The 13 crystals of space group Imm2 that contain nitrogen below are listed with their minimum direct gaps, computed by SCAN in VASP. All calculations use structures previously relaxed with PBEsol. The column of mean atomic mass is obtained directly from the composition.

| crystal | minimum direct gap (eV) | mean atomic mass (u) |
|---|---|---|
| Si2Ge3SnN8 | 2.580 | 36.06 |
| ScAlInN3 | 2.579 | 38.13 |
| YScGaN3 | 2.074 | 40.93 |
| YScInN3 | 1.965 | 48.45 |
| ScGaInN3 | 1.748 | 45.25 |
| YScAlN3 | 1.540 | 33.81 |
| Hf3Sn3N8 | 1.510 | 71.69 |
| Zr3Sn3N8 | 1.388 | 52.99 |
| Ge3Sn3N8 | 0.790 | 49.01 |
| Al3P2N | 0.655 | 26.15 |
| Al7As2P3N2 | 0.633 | 32.83 |
| Ga3P2N | 0.616 | 47.52 |
| Y2Sc2AlPN4 | 0.518 | 38.17 |

No clear relation between mean atomic mass and minimum direct gap appears in this table. ScAlInN3 (mean atomic mass 38.13 u) and Y2Sc2AlPN4 (mean atomic mass 38.17 u) are nearly equal in mean atomic mass but not in minimum direct gap, which is 2.579 eV for ScAlInN3 and 0.518 eV for Y2Sc2AlPN4. Within the table, the 4 crystals that contain phosphorus show a mean minimum direct gap of 0.606 eV, compared with 1.797 eV for those that do not.